## Computed ionisation energy, electron affinity and minimum direct gap for a set of films that contain oxygen

In this example we consider 8 films that contain oxygen. For each of them the ionisation energy, electron affinity and minimum direct gap were calculated at the HSE06@PBE level using GPAW, and the results are collected in the following table. The geometry of each crystal was fixed in advance by a relaxation with LDA.

```
crystal       crystal structure    film  ionisation energy (eV)  electron affinity (eV)  minimum direct gap (eV)
Ba2SnO4(001)             I4/mmm   6.6 Å                     4.9                    1.05                    3.945
Al2CO(11-20)              P-6m2   5.1 Å                     5.4                    2.64                    3.464
Li2HfO3(100)               C2/m  14.0 Å                     7.2                    1.13                    6.373
TaAlO4(100)               I-4m2   5.7 Å                     7.3                    3.46                    3.905
YClO(101)                P4/nmm   6.6 Å                     7.5                    1.62                    5.928
Mg2ZnO3(100)             P2_1/m   5.1 Å                     7.7                    5.10                    2.625
NbAlO4(010)                Cmmm   9.7 Å                     8.2                    4.75                    3.494
HfSiO4(010)                Cmmm   6.5 Å                     8.6                    4.54                    4.078
```

The table suggests a connection between ionisation energy and electron affinity. Crystals with a higher ionisation energy usually show a larger electron affinity as well. The trend does not hold for HfSiO4(010) and Mg2ZnO3(100). Although the ionisation energy of HfSiO4(010) is higher (8.6 eV compared with 7.7 eV), its electron affinity of 4.54 eV is smaller than the 5.10 eV of Mg2ZnO3(100).